Below are the calculated defect formation energy and maximum shift of a host atom of 14 point defects in crystals that contain sulfur. All values come from PBE+D3(BJ) calculations in the unnamed code.

```
crystal,crystal structure,defect,defect formation energy (eV),max. shift of a host atom (Å)
HfSn2SeS5,P3m1,"Hf-on-Sn antisite (next to 6 S), cell of 36 atoms",-2.8,0.0
HfSnSe2S2,P3m1,"Hf interstitial, cell of 25 atoms",-1.5,0.3
PtSnSe2S2,P3m1,"O interstitial, cell of 25 atoms",-0.7,0.5
Nb2Se3S,P3m1,"B interstitial, cell of 25 atoms",0.5,0.1
PtSnSe3S,P3m1,"Pt-on-Se antisite (site 3 of 3), cell of 24 atoms",0.9,0.2
PtTeS,P-3m1,"Pt vacancy (next to 6 Te), cell of 23 atoms",1.7,0.5
ReW2MoS8,Pmm2,"Mo interstitial, cell of 25 atoms",1.8,1.2
Mo4Te3S5,P3m1,"Te vacancy (site 1 of 3), cell of 35 atoms",2.0,0.0
WMoS4,P-3m1,"Mo interstitial, cell of 49 atoms",2.4,1.4
TaMoSe2S2,P-6m2,"S vacancy, cell of 23 atoms",3.2,0.4
TaMoTeS3,P3m1,"Te-on-Mo antisite, cell of 24 atoms",4.2,0.3
WSeS,C2/m,"W vacancy (site 1 of 2), cell of 23 atoms",5.2,0.5
WMoSe2S2,P3m1,"Mo vacancy (next to 6 Se), cell of 35 atoms",5.3,0.1
Mo4TeSe4S3,P3m1,"Mo vacancy (site 2 of 4), cell of 47 atoms",5.6,0.1
```

A plot of the maximum shift of a host atom against the defect formation energy would show no clear trend for this set. A mean defect formation energy of -1.0 eV is found for the 4 crystals that contain tin, against 3.2 eV for the remaining ones.